We begin with a table of 16 crystals of space group I-4m2 and their longitudinal speed of sound and minimum direct gap. The values come from calculations with LDA, carried out in CP2K 2026.2. The column with the mean atomic mass is not calculated. Its values follow from the formula of each crystal.

```
crystal    mean atomic mass (u)  longitudinal speed of sound (km/s)  minimum direct gap (eV)
Cd5Se2S3                   81.6                                 4.0                      0.6
AlIn2Sb2P                  88.5                                 4.3                      0.3
AlGa2Sb3                   88.6                                 4.4                      0.5
Zn2CdSeS2                  64.4                                 4.7                      1.2
GaIn2AsP2                  72.7                                 4.9                      0.3
AlIn2AsP2                  65.6                                 5.1                      0.8
Al3SbAs2                   58.8                                 5.4                      1.3
Al2InAs2P                  58.3                                 5.5                      1.2
Ga2CuPS2                   49.7                                 5.8                      0.4
Al2InAsP2                  50.9                                 5.9                      1.7
Al3As2P                    43.6                                 6.4                      1.8
Al2InP2N                   40.8                                 6.5                      0.3
AlGa2P3                    43.2                                 6.7                      1.6
Al2BAs2P                   40.9                                 6.8                      1.0
Al3P2N                     26.2                                 8.4                      0.9
B3PN2                      15.2                                13.7                      1.6
```

The longitudinal speed of sound ranges from 4.0 km/s for Cd5Se2S3 to 13.7 km/s for B3PN2. The longitudinal speed of sound and the mean atomic mass tend to move in opposite directions: where the longitudinal speed of sound is higher, the mean atomic mass is mostly lower. We should not read too much into this tendency. For AlGa2Sb3 the longitudinal speed of sound is 4.4 km/s and for Cd5Se2S3 it is 4.0 km/s, so AlGa2Sb3 has the higher longitudinal speed of sound. Its mean atomic mass, however, is higher, at 88.6 u against 81.6 u. Among the crystals, 3 contain nitrogen. Their mean longitudinal speed of sound is 9.5 km/s, against 5.4 km/s for the other crystals.